**Table of electron–phonon coupling constant, shear modulus and Debye temperature for crystals with the rock-salt structure**

For 15 crystals with the rock-salt structure, the electron–phonon coupling constant, shear modulus and Debye temperature were calculated with r2SCAN in the unnamed plane-wave code. The results follow.

```
crystal  electron–phonon coupling λ  shear modulus (GPa)  elastic Debye temperature (K)
ScSb                          0.093                 41.0                          308.6
ScAs                          0.099                 61.8                          429.6
ScP                           0.104                 70.3                          567.4
HfC                           0.189                194.6                          554.5
ZrC                           0.192                172.0                          715.5
TiC                           0.204                193.5                          954.3
LaS                           0.428                 42.5                          311.6
LaSe                          0.458                 34.2                          252.6
SnAs                          0.545                 36.4                          267.7
SnP                           0.558                 40.2                          314.8
SnSb                          0.625                 31.2                          229.3
HfN                           0.965                165.2                          505.9
TaC                           0.976                230.9                          591.7
YSe                           1.066                 35.3                          284.6
InP                           1.364                 42.1                          326.7
```

The data give no clear trend of shear modulus with electron–phonon coupling constant. The electron–phonon coupling constant decreases at every step along ScP 0.104, ScAs 0.099, ScSb 0.093, where a single element is replaced by the one below it in the same group.